Calculated volume per atom, Poisson's ratio, longitudinal speed of sound and transverse speed of sound: crystals of space group R-3

Below are volume per atom, Poisson's ratio, longitudinal speed of sound and transverse speed of sound for 11 crystals of space group R-3. The values were computed with PBEsol, using the unnamed code. Synthesizability is not addressed here. Some of the crystals are known only on paper.

```
crystal	volume per atom (Å³)	Poisson's ratio	longitudinal speed of sound (km/s)	transverse speed of sound (km/s)
PdPt3Se8	19.24	0.372	4.2	1.90
MgGeO3	9.79	0.263	7.9	4.48
GaInF6	13.31	0.079	3.8	2.55
CaLa2MnO6	12.76	0.339	5.7	2.83
La2CoCuO6	11.19	0.363	5.9	2.72
MgGeSe3	22.23	0.344	4.2	2.07
MgGeS3	18.82	0.308	6.0	3.14
NbGaCl6	26.16	0.239	2.5	1.49
Ni3PtAs8	16.10	0.277	5.3	2.94
Ga2O3	10.17	0.288	6.9	3.76
Sr2LaRuO6	14.51	0.353	5.6	2.66
```

The highest Poisson's ratio belongs to PdPt3Se8, at 0.372. The lowest belongs to GaInF6, at 0.079. The data show no clear dependence of transverse speed of sound on Poisson's ratio.